Calculated maximum atomic spin moment and density of states near the Fermi level of films that contain sulfur

The table below lists the maximum atomic spin moment and density of states near the Fermi level of 13 films that contain sulfur, all calculated at the PBE level with Quantum ESPRESSO 7.5.

\begin{tabular}{lrrrr}
\hline
crystal & crystal structure & film & max. spin moment of an atom (μB) & DOS within 0.2 eV of the Fermi level (states/eV per atom) \\
\hline
V3Mn3S2O10(100) & – & 10 Å, S at the surface & 3.2 & 0.27 \\
Cr3S4(001) & C2/m & 16.2 Å & 2.8 & 0.40 \\
MnS(001) & rock salt & 5.1 Å & 4.2 & 0.36 \\
V2SO3(100) & – & 9 Å, S at the surface & 1.0 & 0.39 \\
CrNi2S2(10-11) & – & 8 Å, Cr at the surface & 2.9 & 0.59 \\
TiFeS2(10-10) & P-3m1 & 5.8 Å & 2.5 & 0.86 \\
Cu3SO2(101) & – & 8 Å, S at the surface & 0.3 & 0.45 \\
Ti3Nb3S2O10(100) & – & 10 Å, S at the surface & 0.5 & 0.45 \\
MnS2(001) & Pa-3 & 8.3 Å & 2.8 & 0.55 \\
VNi2S2(10-11) & – & 8 Å, V at the surface & 1.6 & 0.84 \\
Ti2FeS4(001) & C2/m & 5.3 Å & 2.9 & 0.92 \\
Mn2TeS(11-20) & R3m & 6.3 Å & 4.1 & 0.44 \\
YFeAsS(100) & P4/nmm & 8.9 Å & 2.1 & 0.46 \\
\hline
\end{tabular}

- At 4.2 μB, the maximum atomic spin moment of MnS(001) is the largest in the table, whereas that of Cu3SO2(101), at 0.3 μB, is the smallest.
- As far as these crystals are concerned, the maximum atomic spin moment and the density of states near the Fermi level seem to vary independently.
- Those crystals that contain manganese, 4 in number, average 3.6 μB in maximum atomic spin moment, whereas the rest average 1.8 μB.